Computed mean nearest-neighbour distance, effective electron mass, formation energy and band gap for crystals that contain bismuth

For 7 crystals that contain bismuth I have computed the mean nearest-neighbour distance, effective electron mass, formation energy and band gap with PBE+D3(BJ), using VASP 6.6.1. The results are collected in the table below.

<table>
<tr><th>crystal</th><th>structure</th><th>mean nearest-neighbour distance (Å)</th><th>electron mass (mₑ)</th><th>formation energy (eV/atom)</th><th>band gap (eV)</th></tr>
<tr><td>BiSbS2I2</td><td>Pmc2_1</td><td>2.766</td><td>0.32</td><td>-0.5893</td><td>1.592</td></tr>
<tr><td>InBi3Se3S3</td><td>R3m</td><td>2.788</td><td>0.18</td><td>-0.4553</td><td>0.459</td></tr>
<tr><td>Bi4Sb4TeSe6S5</td><td>Pm</td><td>2.791</td><td>0.25</td><td>-0.3293</td><td>0.345</td></tr>
<tr><td>NaBiAsBr</td><td>R3m</td><td>2.829</td><td>0.31</td><td>-0.7691</td><td>0.845</td></tr>
<tr><td>InBi2SbSe6</td><td>R3m</td><td>2.834</td><td>0.20</td><td>-0.3900</td><td>0.317</td></tr>
<tr><td>BiSbI6</td><td>P312</td><td>3.043</td><td>0.34</td><td>-0.7236</td><td>1.846</td></tr>
<tr><td>Ca4BiI5</td><td>I4/mmm</td><td>3.108</td><td>0.40</td><td>-1.5947</td><td>1.669</td></tr>
</table>

- The highest formation energy in the table belongs to Bi4Sb4TeSe6S5 and the lowest to Ca4BiI5.
- Looking down the table, I see that the crystals with a higher formation energy mostly show a smaller band gap.
- I note an exception in BiSbS2I2 and NaBiAsBr. Although BiSbS2I2 has a higher formation energy (-0.5893 eV/atom) than NaBiAsBr (-0.7691 eV/atom), its band gap of 1.592 eV is larger than the 0.845 eV found for NaBiAsBr.
- Averaged over the 3 crystals that contain selenium, the formation energy is -0.3915 eV/atom. For the remaining crystals the mean is -0.9192 eV/atom.